The following table holds 13 crystals that contain chromium. For each of them the shear modulus, volume per atom, Debye temperature and longitudinal speed of sound were calculated with PET-OMat-S, and the program used was UPET 0.3.1.

\begin{tabular}{lrrrr}
\hline
crystal & shear modulus (GPa) & volume per atom (Å³) & elastic Debye temperature (K) & longitudinal speed of sound (km/s) \\
\hline
CrCoSb4 (P2/m) & 45.6 & 21.4 & 287.0 & 3.9 \\
TaCrN2 (P-6m2) & 172.4 & 9.7 & 607.9 & 6.7 \\
CrWMoC2 (R3m) & 78.3 & 11.0 & 407.3 & 5.9 \\
NbCr4N5 (Immm) & 113.3 & 9.3 & 652.3 & 7.5 \\
Ta2NbCrP4 (Pmm2) & 105.6 & 15.2 & 467.8 & 6.1 \\
TiCr2Mo (Heusler) & 54.0 & 13.7 & 376.3 & 6.0 \\
Cr12CdHgGe2 (Fm-3) & 76.3 & 12.9 & 421.3 & 5.8 \\
TaV2CrC4 (C2/m) & 163.9 & 9.6 & 690.3 & 7.5 \\
CrGeTe2 (P-3m1) & 23.9 & 25.8 & 222.6 & 3.7 \\
Cr3Mo3Sn2 (R32) & 66.1 & 15.3 & 358.6 & 5.0 \\
ZrHfCrN3 (I4mm) & 128.2 & 11.1 & 558.5 & 6.7 \\
Hf2TiCrN4 (P-3m1) & 128.1 & 10.9 & 540.7 & 6.4 \\
Hf2Cr3N5 (I4/mmm) & 116.5 & 10.3 & 535.0 & 6.1 \\
\hline
\end{tabular}

The volume per atom ranges from 9.3 Å³ for NbCr4N5 up to 25.8 Å³ for CrGeTe2. On the whole, the volume per atom is smaller where the Debye temperature is higher, although this is a tendency and not a strict rule. Ta2NbCrP4 and CrWMoC2 go against the tendency. Although the Debye temperature of Ta2NbCrP4 is higher (467.8 K versus 407.3 K), its volume per atom is larger than that of CrWMoC2 (15.2 Å³ versus 11.0 Å³). A further exception is found for ZrHfCrN3 and Hf2Cr3N5. The Debye temperature of ZrHfCrN3 is higher (558.5 K against 535.0 K), but its volume per atom of 11.1 Å³ is larger than the 10.3 Å³ of Hf2Cr3N5. Of the crystals in the table, 5 contain nitrogen. Their mean volume per atom is 10.3 Å³, while that of the others is 15.6 Å³. Some of these crystals exist only on paper, and calculations like these do not show which of them can be made.